**Work function and density of states near the Fermi level of films with (110) faces**

We calculated the work function and density of states near the Fermi level of 6 films with (110) faces with r2SCAN+SOC, using VASP 6.6.1. The results are listed below. The crystal structures were relaxed with PBEsol before these calculations.

```
crystal      crystal structure                    film  work function (eV)  DOS within 0.2 eV of the Fermi level (states/eV per atom)
LiBi(110)               P4/mmm                  11.8 Å               3.850                                                      0.393
LaPtGe(110)             I4_1md                   6.0 Å               3.540                                                      0.627
WMo2(110)                    –  9 Å, Mo at the surface               4.752                                                      0.780
RhPb(110)            CsCl type                   4.7 Å               4.467                                                      0.816
ReWMo(110)                   –  9 Å, Re at the surface               4.955                                                      0.836
CoNi(110)               P4/mmm                   5.1 Å               4.666                                                      0.911
```

Compared pair by pair, the crystal whose work function is larger usually has the higher density of states near the Fermi level too. LiBi(110) and LaPtGe(110) go against this tendency. LiBi(110) has the larger work function (3.850 eV against 3.540 eV), yet its density of states near the Fermi level is lower: 0.393 states/eV per atom against 0.627 states/eV per atom.